### Computed density of states near the Fermi level, formation energy and volume per atom of crystals of space group P3m1

The table below lists density of states near the Fermi level, formation energy and volume per atom for 9 crystals of space group P3m1. These are calculated values, obtained with PBEsol using VASP. Some of these crystals exist only on paper, and calculations like these do not show whether all of them can be made.

| crystal | DOS within 0.2 eV of the Fermi level (states/eV per atom) | formation energy (eV/atom) | volume per atom (Å³) |
|---|---|---|---|
| BaSiBH | 0.096 | -0.196 | 15.60 |
| NbVSi3C5 | 0.351 | -0.022 | 11.19 |
| SrCd2CO | 0.189 | -0.271 | 17.36 |
| GaInBSb3 | 0.124 | 0.270 | 26.77 |
| Co8NiMo | 0.991 | 0.094 | 10.93 |
| Al3FePt4 | 0.529 | -0.535 | 14.35 |
| Al6CoPt3 | 0.313 | -0.859 | 15.24 |
| Zn2Hg2Sb2BrCl | 0.188 | -0.206 | 30.12 |
| TiVMo2N4 | 0.514 | -1.059 | 9.42 |

Crystals with a higher density of states near the Fermi level tend to have a smaller volume per atom, though this is a tendency rather than a strict rule. Zn2Hg2Sb2BrCl goes against this. Its density of states near the Fermi level is higher than that of BaSiBH (0.188 states/eV per atom against 0.096 states/eV per atom), yet its volume per atom is larger (30.12 Å³ against 15.60 Å³). A similar density of states near the Fermi level does not mean a similar volume per atom. SrCd2CO has 0.189 states/eV per atom and Zn2Hg2Sb2BrCl has 0.188 states/eV per atom, yet the volumes per atom are 17.36 Å³ and 30.12 Å³. The largest volume per atom in the table belongs to Zn2Hg2Sb2BrCl (30.12 Å³), and the smallest to TiVMo2N4 (9.42 Å³).